## Calculated Fermi velocities for crystals of space group P-6m2

Here you will find calculated values of the Fermi velocities for 17 crystals of space group P-6m2. The calculations were done with PBEsol in Quantum ESPRESSO 7.5. The mean atomic mass in the table is not a result of the calculations. It follows directly from the chemical formula.

```
crystal  mean atomic mass (u)  mean Fermi velocity (×10⁵ m/s)
MgBC                     15.7                          11.376
ZnSiN2                   30.4                           5.260
CaMgSi                   30.8                           5.843
Co2SO                    41.5                           1.919
Al3Ru                    45.5                           5.298
Al3Ag                    47.2                          10.742
Nb2CN                    53.0                           3.667
FeCo2Ni                  58.1                           2.564
CoNi2Ru                  69.3                           2.540
FeCo2Pd                  70.0                           2.438
Co3Pd                    70.8                           3.042
NiRu2Mo                  89.2                           2.989
FeCo2Pt                  92.2                           2.632
Cu2AuSn                 110.7                           9.548
HfNb3                   114.3                           3.773
Pt2SbAs                 146.7                           6.892
SnPb                    163.0                           4.271
```

Comparing the mean atomic mass with the Fermi velocity across the table, no clear pattern appears. Along FeCo2Ni 2.564 ×10⁵ m/s, FeCo2Pd 2.438 ×10⁵ m/s, FeCo2Pt 2.632 ×10⁵ m/s, where one element is exchanged for the one below it in the same group, the Fermi velocity changes direction along the way. If the table is split into the 6 crystals that contain cobalt and the rest, the mean Fermi velocity is 2.522 ×10⁵ m/s for the first group and 6.333 ×10⁵ m/s for the second.